The Debye temperature and bulk modulus below were calculated for 14 crystals that contain niobium with PET-OMat-S, using UPET 0.3.1.

```
crystal              elastic Debye temperature (K)  bulk modulus (GPa)
TaNbS8 (P422)                                  409               63.10
NbSiAs (P4/nmm)                                492              153.37
NbCoCu (Imma)                                  410              179.09
NbSiC2 (P6_3mc)                                576              183.80
TiNbO4 (Pc)                                    624              197.47
Nb2CrCo3 (P6_3/mmc)                            468              200.91
Ta3Nb4W2Mo (Amm2)                              244              201.03
Ta3NbNi8 (P3m1)                                364              213.96
TaNbC (P-3m1)                                  406              220.35
ZrTi2Nb2N5 (Cm)                                650              262.45
TaNb3PN3 (Pm)                                  598              264.40
NbW4 (Fmmm)                                    341              267.91
HfTaNb2N4 (C2/m)                               472              273.19
TaNb2V3N6 (P-6)                                667              296.88
```

Bulk modulus and Debye temperature are not clearly related in these data. The 4 entries that contain nitrogen average 597 K in Debye temperature, against 433 K for all other entries.